## Volume per atom and density for a set of crystals that contain arsenic

The entries in the table are the volume per atom and density of 10 crystals that contain arsenic, computed with PBE in VASP 6.6.1. The mean atomic mass is simply obtained from the formula, whereas the other values come from the calculations.

\begin{tabular}{lrrrr}
\hline
crystal & structure & mean atomic mass (u) & volume per atom (Å³) & density (g/cm³) \\
\hline
Si6As & Pm-3m & 34.8 & 30.8 & 1.88 \\
Al5InAs6 & R3 & 58.3 & 24.4 & 3.96 \\
GaIn3As4 & P-4m2 & 89.2 & 28.2 & 5.25 \\
B3As5 & I-43m & 50.9 & 14.7 & 5.74 \\
B3Sb2As & Imm2 & 58.5 & 16.9 & 5.76 \\
GaAs & WC type & 72.3 & 20.6 & 5.82 \\
In6As & R-3 & 109.1 & 27.6 & 6.57 \\
LaLuAs2 & P4/mmm & 115.9 & 26.6 & 7.23 \\
Tl2As & I4/mmm & 161.2 & 28.8 & 9.29 \\
PtAs & Pmma & 135.0 & 16.7 & 13.45 \\
\hline
\end{tabular}

- Between the density and the volume per atom there is no clear relation in this table.
- Density follows directly from two quantities: the mean atomic mass and the volume per atom. Dividing the first, in u, by the second, in Å³, and multiplying by 1.6605 gives the density in g/cm³.
- The volume per atom ranges from 14.7 Å³ for B3As5 to 30.8 Å³ for Si6As.